We calculated the ionisation energy and mean nearest-neighbour distance of 9 films that contain selenium with PBE, using GPAW, and collected the results in the table below.

```
crystal           crystal structure    film  ionisation energy (eV)  mean nearest-neighbour distance (Å)
BeSe(11-20)                wurtzite  11.0 Å                     6.0                               2.1980
SiSe2(110)                    I-42d   6.0 Å                     6.1                               2.2084
LiGaSe2(11-20)                  R3m   6.1 Å                     5.8                               2.3805
ZnSe2(110)                     Pa-3   9.0 Å                     5.2                               2.4489
Zn3CdHg2Se6(010)                 Cm   6.3 Å                     5.7                               2.4847
Cd2HgSeS2(11-20)               P3m1   4.3 Å                     5.8                               2.5067
Sn2Sb2Se5(010)                   Cm   5.9 Å                     4.8                               2.6506
CdHgTeSe(11-20)                 R3m   4.6 Å                     5.4                               2.6634
Rb2Se(111)             antifluorite   9.2 Å                     3.0                               3.5079
```

Of the crystals listed, Rb2Se(111) had the largest mean nearest-neighbour distance (3.5079 Å) and BeSe(11-20) the smallest (2.1980 Å). The ionisation energy tended to fall as the mean nearest-neighbour distance rose. The comparison of Cd2HgSeS2(11-20) with ZnSe2(110) ran counter to this: a mean nearest-neighbour distance of 2.5067 Å against 2.4489 Å came with an ionisation energy of 5.8 eV against 5.2 eV, so the ionisation energy of Cd2HgSeS2(11-20) was higher.